Minimum direct gap, density and formation energy, calculated with rSCAN in GPAW, for 7 crystals that contain hafnium. Values are below.

```
crystal     structure  minimum direct gap (eV)  density (g/cm³)  formation energy (eV/atom)
HfGeO4           Cmmm                     2.17            7.973                      -2.733
HfSnO4           Cmmm                     3.10            8.140                      -2.839
HfSeO    half-Heusler                     1.36            8.764                      -1.635
HfRhP    half-Heusler                     1.21            9.908                      -1.108
HfO2         fluorite                     4.32           10.851                      -3.751
HfRhSb   half-Heusler                     1.94           10.877                      -1.049
HfRhBi   half-Heusler                     0.59           12.509                      -0.739
```

Trend: higher formation energy, smaller minimum direct gap. It holds for most rows, not all. HfRhSb and HfSeO go against this. Formation energy: -1.049 eV/atom for HfRhSb, -1.635 eV/atom for HfSeO. Minimum direct gap: 1.94 eV for HfRhSb, 1.36 eV for HfSeO. So HfRhSb has the higher formation energy but the larger minimum direct gap. 4 crystals contain oxygen. Their mean formation energy is -2.740 eV/atom. The others average -0.965 eV/atom. HfRhBi has the highest formation energy in the table, -0.739 eV/atom. HfO2 has the lowest, -3.751 eV/atom.